Below are 9 point defects in crystals that contain tin with their change in volume per atom and distance to the site's neighbours. All values were calculated with r2SCAN+D3(BJ) using VASP.

<table>
<tr><th>crystal</th><th>crystal structure</th><th>defect</th><th>change in volume (%)</th><th>mean distance to neighbours (Å)</th></tr>
<tr><td>Si3Ge3Sn4</td><td>Imm2</td><td>25% As</td><td>−3.12</td><td>2.4917</td></tr>
<tr><td>ZrSnS4</td><td>P3m1</td><td>Ga-doped, cell of 24 atoms</td><td>−3.16</td><td>2.4937</td></tr>
<tr><td>TiSnSe4</td><td>P3m1</td><td>As-doped, cell of 24 atoms</td><td>−1.27</td><td>2.5573</td></tr>
<tr><td>TiSn2S6</td><td>P-3m1</td><td>Sb-doped, cell of 36 atoms</td><td>0.21</td><td>2.5902</td></tr>
<tr><td>Sn4SeS7</td><td>Cm</td><td>7.14% As</td><td>0.29</td><td>2.7244</td></tr>
<tr><td>CuAu2Sn3</td><td>P6_3/mmc</td><td>25% Ga</td><td>0.79</td><td>2.7822</td></tr>
<tr><td>ZnSnTe2</td><td>R3m</td><td>In-doped, cell of 28 atoms</td><td>1.41</td><td>2.8001</td></tr>
<tr><td>SnSeS</td><td>P6_3mc</td><td>25% Cl</td><td>0.60</td><td>2.8119</td></tr>
<tr><td>CdSnSb2</td><td>I-42d</td><td>25% In, +0.75% biaxial strain in the (001) plane</td><td>−0.20</td><td>2.8126</td></tr>
</table>

The distance to the site's neighbours and the change in volume per atom mostly move together, so a larger distance to the site's neighbours usually means a larger change in volume per atom. CdSnSb2 with 25% In doesn't follow this tendency: its distance to the site's neighbours is larger than that of CuAu2Sn3 with 25% Ga (2.8126 Å against 2.7822 Å), yet its change in volume per atom is smaller (−0.20 % against 0.79 %). The change in volume per atom ranges from −3.16 % for Ga-doped ZrSnS4 up to 1.41 % for In-doped ZnSnTe2.